Mean nearest-neighbour distance, Young's modulus and bulk modulus: results for crystals of three elements

We ran PET-OMat-S calculations in UPET for 11 crystals of three elements. The table shows the resulting mean nearest-neighbour distance, Young's modulus and bulk modulus.

| crystal | mean nearest-neighbour distance (Å) | Young's modulus (GPa) | bulk modulus (GPa) |
|---|---|---|---|
| Si5SnN8 (R-3m) | 1.853 | 484.50 | 252.7 |
| MnFe2Ge (Heusler) | 2.460 | 265.37 | 237.2 |
| FeNi6Pt (Cmcm) | 2.499 | 228.23 | 188.9 |
| Hf5NbB4 (P4/m) | 2.275 | 225.36 | 165.7 |
| Co3Ni2W2 (I4mm) | 2.512 | 215.00 | 222.9 |
| Al9Co4Ni2 (R3) | 2.432 | 192.21 | 134.4 |
| NiRuSi (P-62m) | 2.431 | 175.02 | 210.4 |
| Ti2FeCo (Heusler) | 2.569 | 172.16 | 163.6 |
| NbBiO4 (Cmmm) | 2.069 | 160.09 | 148.6 |
| Ag5AuPt6 (I4/mmm) | 2.812 | 107.71 | 144.5 |
| Ag2Au3Bi (R32) | 2.933 | 57.90 | 92.6 |

The highest bulk modulus is found for Si5SnN8 (252.7 GPa), the lowest bulk modulus for Ag2Au3Bi (92.6 GPa). Where the Young's modulus is higher, the bulk modulus is usually higher too. The trend fails for FeNi6Pt and Co3Ni2W2. FeNi6Pt has the higher Young's modulus of the two, 228.23 GPa against 215.00 GPa. Still, its bulk modulus is lower, at 188.9 GPa against 222.9 GPa. Hf5NbB4 and NiRuSi break the trend too. The Young's modulus is 225.36 GPa for Hf5NbB4 and 175.02 GPa for NiRuSi, so it is higher for Hf5NbB4. The bulk modulus is 165.7 GPa for Hf5NbB4 and 210.4 GPa for NiRuSi, so Hf5NbB4's bulk modulus is lower.